Density, Poisson's ratio and longitudinal speed of sound of crystals that contain ruthenium

For 10 crystals that contain ruthenium, the density, Poisson's ratio and longitudinal speed of sound were calculated with PET-OMAD-S in UPET, and the results are collected in the table.

| crystal | structure | density (g/cm³) | Poisson's ratio | longitudinal speed of sound (km/s) |
|---|---|---|---|---|
| Pt3Ru | Cu3Au type | 19.57 | 0.319 | 4.70 |
| LaRu3SiGe | P6_3/mmc | 8.97 | 0.309 | 5.49 |
| Ga3NiRu2 | P-3m1 | 10.12 | 0.314 | 5.51 |
| CuRu | R-3m | 10.83 | 0.339 | 5.54 |
| RuMoGe2 | P2_1 | 9.76 | 0.286 | 5.70 |
| Al4CuRu | P4/mmm | 4.63 | 0.335 | 5.78 |
| Ru4Si3Sn | R3 | 9.04 | 0.305 | 5.84 |
| Ti2AlRu | P4/mmm | 6.25 | 0.347 | 5.86 |
| Al3Ru4Ge | Im-3m | 8.82 | 0.288 | 6.30 |
| Nb2Ru3MoSi3 | Amm2 | 8.69 | 0.302 | 6.62 |

Among these crystals, the density is highest for Pt3Ru and lowest for Al4CuRu, at 19.57 g/cm³ and 4.63 g/cm³ respectively. On the whole, the crystals whose density is higher are those whose longitudinal speed of sound is lower. Al3Ru4Ge and Al4CuRu go against this tendency. The density of Al3Ru4Ge is higher (8.82 g/cm³ against 4.63 g/cm³), while its longitudinal speed of sound is higher: 6.30 km/s against 5.78 km/s. Of the crystals listed, 3 contain aluminium. Their mean density is 6.57 g/cm³, while that of the others is 11.00 g/cm³.